Using VASP with optB86b-vdW, we computed the Fermi velocity and density of states near the Fermi level for a set of 11 crystals of two elements, listed in the table that follows. Before these calculations, all structures had been relaxed with PBEsol. One column, the mean atomic mass, is simply worked out from the formula rather than calculated.

```json
[
  {"crystal": "WMo (Cmmm)", "mean atomic mass (u)": 139.9, "mean Fermi velocity (×10⁵ m/s)": 7.80, "DOS within 0.2 eV of the Fermi level (states/eV per atom)": 0.5},
  {"crystal": "RuRe (R-3m)", "mean atomic mass (u)": 143.6, "mean Fermi velocity (×10⁵ m/s)": 5.67, "DOS within 0.2 eV of the Fermi level (states/eV per atom)": 1.0},
  {"crystal": "VNi2 (Immm)", "mean atomic mass (u)": 56.1, "mean Fermi velocity (×10⁵ m/s)": 3.54, "DOS within 0.2 eV of the Fermi level (states/eV per atom)": 0.9},
  {"crystal": "MnTe (wurtzite)", "mean atomic mass (u)": 91.3, "mean Fermi velocity (×10⁵ m/s)": 1.30, "DOS within 0.2 eV of the Fermi level (states/eV per atom)": 0.7},
  {"crystal": "PdSe (zinc blende)", "mean atomic mass (u)": 92.7, "mean Fermi velocity (×10⁵ m/s)": 6.40, "DOS within 0.2 eV of the Fermi level (states/eV per atom)": 0.9},
  {"crystal": "YSe (rock salt)", "mean atomic mass (u)": 83.9, "mean Fermi velocity (×10⁵ m/s)": 8.49, "DOS within 0.2 eV of the Fermi level (states/eV per atom)": 0.5},
  {"crystal": "Ga3Au (Amm2)", "mean atomic mass (u)": 101.5, "mean Fermi velocity (×10⁵ m/s)": 10.34, "DOS within 0.2 eV of the Fermi level (states/eV per atom)": 0.4},
  {"crystal": "CdTe (rock salt)", "mean atomic mass (u)": 120.0, "mean Fermi velocity (×10⁵ m/s)": 5.86, "DOS within 0.2 eV of the Fermi level (states/eV per atom)": 0.4},
  {"crystal": "Ni2Pt (Immm)", "mean atomic mass (u)": 104.2, "mean Fermi velocity (×10⁵ m/s)": 2.67, "DOS within 0.2 eV of the Fermi level (states/eV per atom)": 1.5},
  {"crystal": "Nb2W (Fmmm)", "mean atomic mass (u)": 123.2, "mean Fermi velocity (×10⁵ m/s)": 5.79, "DOS within 0.2 eV of the Fermi level (states/eV per atom)": 0.9},
  {"crystal": "Ga3Au (Fm-3m)", "mean atomic mass (u)": 101.5, "mean Fermi velocity (×10⁵ m/s)": 11.13, "DOS within 0.2 eV of the Fermi level (states/eV per atom)": 0.3}
]
```

- Among these crystals, Ga3Au (Fm-3m) has the highest Fermi velocity, at 11.13 ×10⁵ m/s, while MnTe has the lowest Fermi velocity, at 1.30 ×10⁵ m/s.
- The Fermi velocity and the density of states near the Fermi level pull in opposite directions. A higher Fermi velocity usually means a lower density of states near the Fermi level.
- Not every crystal fits, though. RuRe has a Fermi velocity of 5.67 ×10⁵ m/s against 1.30 ×10⁵ m/s for MnTe, but its density of states near the Fermi level, at 1.0 states/eV per atom, is higher than the 0.7 states/eV per atom of MnTe.
- A nearly equal Fermi velocity, 5.86 ×10⁵ m/s for CdTe and 5.79 ×10⁵ m/s for Nb2W, does not mean a similar density of states near the Fermi level: here it is 0.4 states/eV per atom against 0.9 states/eV per atom.